What follows is a set of 8 crystals of space group P3m1 that contain arsenic, with the Grüneisen parameter, effective hole mass and lattice parameter a of each worked out by calculation with PBEsol in VASP 6.6.1.

| crystal | Grüneisen parameter at 300 K | hole mass (mₑ) | a (Å) |
|---|---|---|---|
| Al2SbAs | 0.450 | 0.24 | 4.18 |
| Al2InAs3 | 0.504 | 0.16 | 4.11 |
| Al2GaAs2P | 0.553 | 0.20 | 3.96 |
| GaAlAs2 | 0.600 | 0.16 | 4.00 |
| Al4AsP3 | 0.419 | 0.36 | 3.90 |
| Ga2AsP | 0.694 | 0.15 | 3.91 |
| Ga3AsP2 | 0.694 | 0.16 | 3.90 |
| Al4SbAs3 | 0.450 | 0.26 | 4.09 |

If the table is split in two, the 4 crystals that contain gallium average 0.635 in Grüneisen parameter, while the remaining ones average 0.456. Where the effective hole mass is larger, the Grüneisen parameter is usually smaller. One pair that breaks the pattern is Al2GaAs2P and Al2InAs3. Although Al2GaAs2P has a larger effective hole mass (0.20 mₑ, compared with 0.16 mₑ for Al2InAs3), its Grüneisen parameter is larger (0.553, compared with 0.504).